The table lists the transverse speed of sound and elastic constant C33 of 15 crystals of space group P4mm, all calculated with SevenNet-l3i5 in SevenNet.

```
crystal        transverse speed of sound (km/s)  C33 (GPa)
CsRbClF                                   1.098       16.8
TiSnPb2O6                                 2.411       49.0
Mn2AlInCd2Cu2                             1.817      101.7
ScVSi2S2                                  3.393      111.2
SrZrNi4Si4                                2.568      119.6
CdFeIrPb                                  1.144      136.3
Al3NiRhRu                                 2.766      249.2
TiAlPtW                                   2.245      256.3
Co3Ni3Cu2                                 2.997      263.9
MnFeNi3Pt3                                2.269      291.2
TiVMnFe                                   2.320      299.2
SmB5C                                     3.368      382.4
HfTi3CN3                                  4.461      470.5
ZrHf2TiN4                                 3.503      475.3
Ti3VCN3                                   5.163      570.9
```

At 5.163 km/s, the transverse speed of sound of Ti3VCN3 is the highest in the set. That of CsRbClF, 1.098 km/s, is the lowest. Where the transverse speed of sound is higher, the elastic constant C33 is usually higher too. With a transverse speed of sound of 3.393 km/s, ScVSi2S2 exceeds MnFeNi3Pt3 (2.269 km/s) in this respect, yet the elastic constant C33 of ScVSi2S2, 111.2 GPa, is lower than that of MnFeNi3Pt3, 291.2 GPa.